For 9 films that contain carbon, the table reports surface energy and work function. All entries come from PBE calculations run in Quantum ESPRESSO.

<table>
<tr><th>crystal</th><th>crystal structure</th><th>film</th><th>surface energy (J/m²)</th><th>work function (eV)</th></tr>
<tr><td>ZrHf4C2N3(010)</td><td>Imm2</td><td>6.9 Å</td><td>1.5</td><td>2.625</td></tr>
<tr><td>ZrC(11-20)</td><td>R3m</td><td>6.6 Å</td><td>2.1</td><td>3.022</td></tr>
<tr><td>HfNbCN(110)</td><td>P4/mmm</td><td>11.2 Å</td><td>1.5</td><td>3.180</td></tr>
<tr><td>ScNbInC(10-10)</td><td>P6_3mc</td><td>14.1 Å</td><td>2.1</td><td>3.357</td></tr>
<tr><td>Ta2NbC3(010)</td><td>Immm</td><td>9.0 Å</td><td>1.5</td><td>3.515</td></tr>
<tr><td>ZrSiC2(11-20)</td><td>P6_3mc</td><td>5.0 Å</td><td>1.4</td><td>3.524</td></tr>
<tr><td>Zr3NbC4(11-20)</td><td>R-3m</td><td>4.9 Å</td><td>3.3</td><td>3.544</td></tr>
<tr><td>HfNb2C3(100)</td><td>C2/m</td><td>9.6 Å</td><td>3.2</td><td>3.697</td></tr>
<tr><td>V2CN(110)</td><td>P4/mmm</td><td>8.3 Å</td><td>1.1</td><td>3.978</td></tr>
</table>

In this set, knowing the surface energy of a crystal says little about its work function. Averaged over the 4 crystals that contain zirconium, the work function is 3.179 eV. For the rest, it is 3.545 eV. Among all entries, V2CN(110) shows the largest work function (3.978 eV) and ZrHf4C2N3(010) the smallest (2.625 eV).